Results for sheets that contain germanium: mean nearest-neighbour distance, energy above the bulk and layer spacing

The following table summarises the mean nearest-neighbour distance, energy above the bulk and layer spacing obtained so far for 14 sheets that contain germanium. Every value comes from a calculation with PBE+D3(BJ), run in VASP 6.6.1.

```
crystal	form	mean nearest-neighbour distance (Å)	energy above the bulk (J/m²)	layer spacing (Å)
Zn2GeP2Cl2	2 layers	2.29	0.5	5.406
Hg2GeO4	2 layers	1.86	0.7	3.171
LaYGeI2	2 layers	3.06	0.2	10.603
Ge2CO2	2 layers	1.85	0.4	6.266
GeSnSb4Te8	2 layers	2.97	0.5	13.801
ScGeSbSe4	2 layers	2.67	0.4	12.791
VGeBC	2 layers	1.96	0.7	7.367
GeSe2	3 layers	2.57	0.4	5.959
VRhGe2Te6	2 layers	2.59	0.5	6.523
GeBi2I2	2 layers	3.06	0.3	10.512
CdGeBr6	3 layers	2.55	0.2	6.129
CdGe2SnTe2	2 layers	2.70	0.7	12.000
CdGeCl6	2 layers	2.37	0.2	5.814
GeSeS	4 layers	2.48	0.4	5.868
```

Looking across the table, the mean nearest-neighbour distance and the layer spacing mostly move together, so that a larger mean nearest-neighbour distance usually comes with a larger layer spacing. The comparison between GeSe2 and VGeBC runs the other way. Although the mean nearest-neighbour distance of GeSe2 is larger, at 2.57 Å against 1.96 Å, its layer spacing is smaller, at 5.959 Å against 7.367 Å. Another pair that departs from the tendency is CdGeCl6 and Ge2CO2. Although the mean nearest-neighbour distance of CdGeCl6 is larger, at 2.37 Å compared with 1.85 Å, its layer spacing is smaller, with 5.814 Å against 6.266 Å for Ge2CO2.